Table of density, lattice parameter a and band gap: crystals of space group P-43m that contain sulfur

This memo covers 7 crystals of space group P-43m that contain sulfur. Their density, lattice parameter a and band gap were calculated with the unnamed code using r2SCAN+D4, and the results are tabulated below. The mean atomic mass is not a calculated result: it follows directly from the chemical formula.

```json
[
  {"crystal": "Be4SO3", "density (g/cm³)": 2.8, "mean atomic mass (u)": 15, "a (Å)": 4.084, "band gap (eV)": 3.35},
  {"crystal": "Cd4SeS3", "density (g/cm³)": 5.0, "mean atomic mass (u)": 78, "a (Å)": 5.919, "band gap (eV)": 1.41},
  {"crystal": "Zn3CdS4", "density (g/cm³)": 4.4, "mean atomic mass (u)": 55, "a (Å)": 5.490, "band gap (eV)": 2.34},
  {"crystal": "ZnCd3S4", "density (g/cm³)": 4.7, "mean atomic mass (u)": 66, "a (Å)": 5.731, "band gap (eV)": 1.77},
  {"crystal": "Be4S3O", "density (g/cm³)": 2.5, "mean atomic mass (u)": 19, "a (Å)": 4.595, "band gap (eV)": 2.96},
  {"crystal": "Cu3AsS4", "density (g/cm³)": 4.6, "mean atomic mass (u)": 49, "a (Å)": 5.236, "band gap (eV)": 0.00},
  {"crystal": "Zn4SeS3", "density (g/cm³)": 4.5, "mean atomic mass (u)": 55, "a (Å)": 5.437, "band gap (eV)": 2.45}
]
```

Crystals whose mean atomic mass is higher mostly show a larger lattice parameter a as well. The largest lattice parameter a belongs to Cd4SeS3 (5.919 Å) and the smallest to Be4SO3 (4.084 Å).